# Calculated density of states near the Fermi level and maximum shift of a host atom for point defects in crystals that contain nitrogen

For 14 point defects in crystals that contain nitrogen, density of states near the Fermi level and maximum shift of a host atom were calculated with LDA, using VASP. The results are collected below.

```
crystal	crystal structure	defect	DOS within 0.4 eV of the Fermi level (states/eV per atom)	max. shift of a host atom (Å)
YSc5N6	P-3m1	H interstitial, cell of 37 atoms	0.064	0.128
Al5BP2N4	P3m1	Al-on-P antisite (3-fold site), cell of 36 atoms	0.126	0.226
In3As2N	P3m1	N-on-As antisite (site 2 of 2), cell of 24 atoms	0.150	0.337
NbW2C2N	P3m1	N interstitial, cell of 25 atoms	0.165	0.494
TaNbN2	P-6m2	Ta vacancy, cell of 35 atoms	0.194	0.153
HfNbCN	R3m	Nb vacancy, cell of 27 atoms	0.251	0.117
ZrNbCN	R3m	Nb vacancy, cell of 27 atoms	0.259	0.123
W2MoN3	P-6m2	C interstitial, cell of 25 atoms	0.377	0.517
HfTiN2	P4/mmm	N vacancy (next to 4 Hf and 2 Ti), cell of 31 atoms	0.404	0.073
WMoN2	Pmm2	W vacancy, cell of 31 atoms	0.435	0.095
TiMoN2	P-3m1	Ti vacancy, cell of 35 atoms	0.455	0.129
VW2N3	R32	W-on-V antisite, cell of 24 atoms	0.496	0.028
WMo3N2	Pmm2	W vacancy (site 1 of 2), cell of 23 atoms	0.531	0.110
Ti4ZnSnN2	P-6m2	N vacancy, cell of 31 atoms	0.622	0.049
```

Density of states near the Fermi level and maximum shift of a host atom mostly change in opposite directions, with higher densities of states near the Fermi level going along with smaller maximum shifts of a host atom. The trend does not always hold. The C interstitial in W2MoN3 has a higher density of states near the Fermi level than the H interstitial in YSc5N6 (0.377 states/eV per atom against 0.064 states/eV per atom), yet its maximum shift of a host atom is larger: 0.517 Å compared with 0.128 Å. The highest density of states near the Fermi level belongs to the N vacancy in Ti4ZnSnN2 with 0.622 states/eV per atom, the lowest density of states near the Fermi level to the H interstitial in YSc5N6 with 0.064 states/eV per atom.